For 18 films that contain nitrogen, the table gives the surface energy and mean nearest-neighbour distance as calculated with SevenNet-0 in SevenNet.

| crystal | crystal structure | film | surface energy (J/m²) | mean nearest-neighbour distance (Å) |
|---|---|---|---|---|
| BN(11-20) | wurtzite | 7.6 Å | 2.3 | 1.500 |
| WN2(11-20) | P6_3/mmc | 4.4 Å | 1.5 | 1.533 |
| ScBN2(001) | C2/m | 4.9 Å | 0.6 | 1.641 |
| Hf2CN4(10-11) | P-3m1 | 11.3 Å | 0.8 | 1.716 |
| CsCSN(100) | Pnma | 4.0 Å | 0.1 | 1.764 |
| ScGaN2(10-10) | R-3m | 5.4 Å | 1.2 | 1.942 |
| TiMoN(110) | I4_1md | 5.9 Å | 2.1 | 2.000 |
| Ti2CrN3(001) | Immm | 17.5 Å | 2.0 | 2.032 |
| Ti4CN3(010) | C2/m | 4.5 Å | 2.9 | 2.038 |
| TaNbN2(100) | Imm2 | 4.3 Å | 2.5 | 2.066 |
| Hf3N2(11-20) | R3m | 4.8 Å | 1.7 | 2.111 |
| ZrTiNbN3(010) | Imm2 | 8.9 Å | 1.0 | 2.114 |
| NaTaN2(11-20) | R-3m | 7.8 Å | 1.5 | 2.115 |
| Sc5AlN6(100) | C2/m | 4.7 Å | 2.5 | 2.127 |
| HfWN2(10-10) | P-3m1 | 10.1 Å | 0.2 | 2.160 |
| GaInAsN(11-20) | P3m1 | 5.4 Å | 0.0 | 2.164 |
| Hf4CN(100) | Cmmm | 7.6 Å | 1.9 | 2.205 |
| GdN(001) | rock salt | 9.8 Å | 0.7 | 2.363 |

For these crystals, the surface energy gives no clear indication of the mean nearest-neighbour distance. The highest surface energy belongs to Ti4CN3(010) (2.9 J/m²), the lowest surface energy to GaInAsN(11-20) (0.0 J/m²).